**Calculated estimated Vickers hardness and volume per atom of crystals of space group Cm that contain phosphorus**

The table lists 11 crystals of space group Cm that contain phosphorus. For each, it gives the estimated Vickers hardness and volume per atom. The values were calculated with PET-OMat-S+D3(BJ) in UPET.

```
crystal,estimated Vickers hardness (GPa),volume per atom (Å³)
Al4B3P7,10,16.058
AlGa4AsP4,7,20.685
AlGa2AsP2,7,21.035
Ga5InP6,7,21.038
AlGa3InAsP4,6,21.647
AlGaInP3,6,21.868
AlGa2SbP2,6,22.712
Al3In3As2P4,5,23.582
Ga3SbAsP,6,23.769
Al2In4As3P3,5,25.009
In2AsP,4,27.021
```

The volume per atom was largest for In2AsP (27.021 Å³) and smallest for Al4B3P7 (16.058 Å³). A higher estimated Vickers hardness generally went with a smaller volume per atom. This was a tendency, not a strict rule. Ga3SbAsP went against this. Its estimated Vickers hardness was higher than that of Al3In3As2P4 (6 GPa against 5 GPa). Yet its volume per atom was larger: 23.769 Å³ against 23.582 Å³. Among the crystals that contain arsenic, 7 in all, the volume per atom averaged 23.250 Å³. The remaining crystals averaged 20.419 Å³.